Effective electron mass and minimum direct gap of crystals that contain cadmium

Here are 7 crystals that contain cadmium with their effective electron mass and minimum direct gap, all calculated with SCAN in GPAW 26.7.0.

```
crystal,structure,electron mass (mₑ),minimum direct gap (eV)
CdTe,zinc blende,0.079,1.0
Cd4SeS3,P-43m,0.129,1.3
CsCdBr3,cubic perovskite,0.186,1.7
CsCdF3,cubic perovskite,0.418,5.3
CdS,rock salt,0.227,2.4
ZnCd3Te4,P-43m,0.084,1.1
Cd2TeS,P3m1,0.100,0.4
```

Crystals with a larger effective electron mass mostly have a larger minimum direct gap as well, though not without exception. Compare Cd2TeS with CdTe. The effective electron mass is 0.100 mₑ for Cd2TeS and 0.079 mₑ for CdTe. The minimum direct gap is 0.4 eV and 1.0 eV. So Cd2TeS has the larger effective electron mass and yet the smaller minimum direct gap. CsCdF3 has the largest minimum direct gap in the table, 5.3 eV, and Cd2TeS the smallest, 0.4 eV.